The following table holds results for 10 crystals of the Cu3Au type, namely their Drude plasma energy and lattice parameter a. These were computed with PBE in VASP.

```
crystal  Drude plasma energy (eV)  a (Å)
Ir3Ru                        9.76  3.854
IrRu3                        9.41  3.823
Rh3Ir                        9.22  3.839
PtIr3                        9.12  3.895
PdIr3                        8.01  3.886
Pt3Ir                        7.86  3.943
W3Mo                         7.67  4.031
FeIr3                        6.02  3.827
ZrHg3                        4.64  4.455
CaLa3                        4.13  5.334
```

The two ends of the lattice parameter a column are CaLa3, whose value of 5.334 Å is the largest, and IrRu3, whose value of 3.823 Å is the smallest. The lattice parameter a mostly runs against the Drude plasma energy, so that a higher Drude plasma energy tends to come with a smaller lattice parameter a. FeIr3 and PtIr3 are one counterexample. The Drude plasma energy of PtIr3 (9.12 eV) is higher than that of FeIr3 (6.02 eV), but the lattice parameter a of PtIr3 (3.895 Å) is larger than that of FeIr3 (3.827 Å). If only the 7 crystals that contain iridium are considered, the mean lattice parameter a is 3.867 Å. The remaining crystals give a mean of 4.607 Å.